# Computed work function and surface energy for films that contain tin

This table collects r2SCAN results for the work function and surface energy of 13 films that contain tin. I performed the calculations with GPAW.

```
crystal,crystal structure,film,work function (eV),surface energy (J/m²)
Ni3Sn(0001),P6_3/mmc,8.4 Å,4.83,1.551
Pd3Sn(111),Cu3Au type,13.8 Å,4.80,1.278
CuAuSnBi(11-20),P3m1,8.7 Å,4.49,0.616
PdSn(100),Pnma,12.2 Å,4.46,1.305
WSn2(0001),P6_222,5.0 Å,4.46,1.012
PtSn(10-10),NiAs type,14.3 Å,4.44,1.022
NiAg2Sn(100),P4/nmm,8.4 Å,4.42,0.976
TiRu2Sn(110),Heusler,6.6 Å,4.35,2.200
AuSn4(001),Ccce,13.0 Å,4.27,0.468
PtSn4(110),Ccce,11.2 Å,4.21,0.621
Sn3Te2Se(010),C2/m,19.7 Å,4.16,0.272
YSn3(111),Cu3Au type,13.4 Å,3.98,0.440
BaSn5(11-20),P6/mmm,10.7 Å,3.86,0.363
```

I observe a tendency for the surface energy to increase along with the work function, with some exceptions. Compare CuAuSnBi(11-20) and TiRu2Sn(110). The work function of CuAuSnBi(11-20) is larger (4.49 eV against 4.35 eV), but its surface energy is lower (0.616 J/m² against 2.200 J/m²), contrary to the tendency. Of all entries, Ni3Sn(0001) has the largest work function (4.83 eV) and BaSn5(11-20) the smallest (3.86 eV).